**Computed mean nearest-neighbour distance and surface energy for films with (100) faces**

Below are 20 films with (100) faces with their mean nearest-neighbour distance and surface energy, each calculated with MACE-MPA-0 using MACE 0.3.16.

| crystal | crystal structure | film | mean nearest-neighbour distance (Å) | surface energy (J/m²) |
|---|---|---|---|---|
| FeCo(100) | C2/m | 12.7 Å | 2.4228 | 2.6 |
| AlCu(100) | C2/m | 10.9 Å | 2.4797 | 1.4 |
| LaRhGe3(100) | I4mm | 6.6 Å | 2.6125 | 0.9 |
| ZrHfS4(100) | I-4m2 | 7.6 Å | 2.4485 | 0.3 |
| ZrGe(100) | Pnma | 10.5 Å | 2.6686 | 1.9 |
| CoNi4(100) | C2/m | 7.1 Å | 2.4078 | 2.7 |
| Mg3Br4F2(100) | I4/mmm | 7.8 Å | 2.2692 | 0.0 |
| HfSi(100) | Pnma | 10.3 Å | 2.5377 | 2.3 |
| ZrSi(100) | Pnma | 13.9 Å | 2.5696 | 2.2 |
| TaWGe4(100) | Cmmm | 4.7 Å | 2.6726 | 1.2 |
| Al3As2P(100) | I-4m2 | 6.0 Å | 2.3914 | 0.7 |
| CaLi2(100) | I4/mmm | 17.1 Å | 3.1395 | 0.4 |
| CrWSi4(100) | C2/m | 11.5 Å | 2.5051 | 1.7 |
| BaPt4Si4(100) | I4/m | 12.7 Å | 2.4998 | 1.2 |
| LaLuO3(100) | P2_1/m | 11.9 Å | 2.2240 | 0.6 |
| AgAu5(100) | C2/m | 7.2 Å | 2.9351 | 0.6 |
| LaPt2SiGe(100) | P4/nmm | 6.5 Å | 2.5965 | 1.0 |
| ZnHgSe2(100) | Pna2_1 | 14.3 Å | 2.5112 | 0.2 |
| ZrO2(100) | P4_2/nmc | 21.7 Å | 2.0738 | 0.8 |
| CuAu2Pt3(100) | C2/m | 12.7 Å | 2.6989 | 1.5 |

Knowing the mean nearest-neighbour distance of a crystal here says little about its surface energy. The surface energy ranges from 0.0 J/m² for Mg3Br4F2(100) to 2.7 J/m² for CoNi4(100). Compare FeCo(100) and ZrHfS4(100). Their mean nearest-neighbour distances almost agree, 2.4228 Å against 2.4485 Å, but their surface energies differ clearly, 2.6 J/m² against 0.3 J/m².